Crystals of space group R32 and their calculated density, Debye temperature and elastic constant C33

The following table gives the calculated density, Debye temperature and elastic constant C33 for each of 11 crystals of space group R32. All values were obtained with SevenNet-l3i5 in SevenNet.

| crystal | density (g/cm³) | elastic Debye temperature (K) | C33 (GPa) |
|---|---|---|---|
| KBe2BH2O3 | 1.8 | 643.67 | 44.65 |
| YAlO3 | 4.7 | 572.17 | 211.89 |
| AlInO3 | 5.8 | 571.15 | 277.12 |
| KBe2BCl2O3 | 2.0 | 493.65 | 45.35 |
| ScInO3 | 5.5 | 491.98 | 218.83 |
| Sc4S3O3 | 3.3 | 440.27 | 134.33 |
| Al2PbB2O7 | 3.8 | 383.56 | 133.60 |
| IrRu5 | 13.7 | 361.55 | 492.12 |
| AlInS3 | 3.9 | 331.30 | 130.14 |
| PtRu5 | 13.6 | 318.28 | 437.93 |
| HgGeO3 | 8.7 | 245.67 | 201.54 |

The elastic constant C33 is highest for IrRu5, which reaches 492.12 GPa, and lowest for KBe2BH2O3, which has 44.65 GPa. On the whole, crystals with a higher density also have a higher elastic constant C33. Consider, as a counterexample, AlInS3 and Sc4S3O3. The density is 3.9 g/cm³ for AlInS3 and 3.3 g/cm³ for Sc4S3O3, whereas the elastic constant C33 is 130.14 GPa and 134.33 GPa, so the elastic constant C33 of AlInS3 is lower despite its higher density.